# Calculated density of states near the Fermi level and work function of films with (110) faces

The following values of density of states near the Fermi level and work function were calculated for 9 films with (110) faces with r2SCAN+rVV10, using VASP. The crystal structures had been relaxed beforehand with r2SCAN.

```
crystal,crystal structure,film,DOS within 0.2 eV of the Fermi level (states/eV per atom),work function (eV)
RhO2(110),rutile,12.7 Å,0.705,6.717
Ta(110),bcc,7.0 Å,1.265,4.944
Cr2In(110),I4/mmm,10.6 Å,0.862,4.740
TiFe(110),CsCl type,8.2 Å,0.781,4.690
ScInAu2(110),Heusler,9.5 Å,0.551,4.311
LiRh2As(110),Heusler,6.2 Å,0.415,3.881
Li2CdGe(110),Heusler,9.0 Å,0.239,3.578
ZrTiCN(110),P4/mmm,9.0 Å,0.260,3.126
ScH2(110),fluorite,10.0 Å,0.242,2.149
```

The largest work function in the table belongs to RhO2(110), at 6.717 eV. The smallest work function belongs to ScH2(110), at 2.149 eV. Where the density of states near the Fermi level is higher, the work function is usually larger as well. Cr2In(110) and RhO2(110) run against this tendency: Cr2In(110) has the higher density of states near the Fermi level (0.862 states/eV per atom against 0.705 states/eV per atom), yet its work function is smaller (4.740 eV against 6.717 eV).